Table: work function and surface energy for films that contain oxygen

In this table you will find 8 films that contain oxygen. I computed their work function and surface energy with PBE, running GPAW.

<table>
<tr><th>crystal</th><th>crystal structure</th><th>film</th><th>work function (eV)</th><th>surface energy (J/m²)</th></tr>
<tr><td>TiNbO4(100)</td><td>I-4m2</td><td>5.9 Å</td><td>3.70</td><td>0.648</td></tr>
<tr><td>NbO2(110)</td><td>I4_1/a</td><td>10.3 Å</td><td>3.82</td><td>0.813</td></tr>
<tr><td>Sr2CuO4(001)</td><td>I4/mmm</td><td>18.6 Å</td><td>3.82</td><td>0.512</td></tr>
<tr><td>TaVO4(100)</td><td>Cmmm</td><td>13.2 Å</td><td>4.39</td><td>0.895</td></tr>
<tr><td>CrAgO2(10-10)</td><td>R-3m</td><td>4.4 Å</td><td>4.42</td><td>1.734</td></tr>
<tr><td>TaWO4(010)</td><td>Cmmm</td><td>10.6 Å</td><td>4.60</td><td>1.375</td></tr>
<tr><td>Mg3Zn2O5(100)</td><td>C2/m</td><td>4.4 Å</td><td>5.11</td><td>2.331</td></tr>
<tr><td>RhIrO4(100)</td><td>Cmmm</td><td>9.6 Å</td><td>6.28</td><td>1.544</td></tr>
</table>

At one end of the range in work function stands RhIrO4(100) with 6.28 eV, at the other TiNbO4(100) with 3.70 eV. If I compare two crystals from the table, the one with the higher surface energy more often than not has the larger work function. I would point to TiNbO4(100) and Sr2CuO4(001) as a case that goes against this. Although TiNbO4(100) has the higher surface energy (0.648 J/m², compared with 0.512 J/m²), its work function (3.70 eV) is smaller than that of Sr2CuO4(001) (3.82 eV).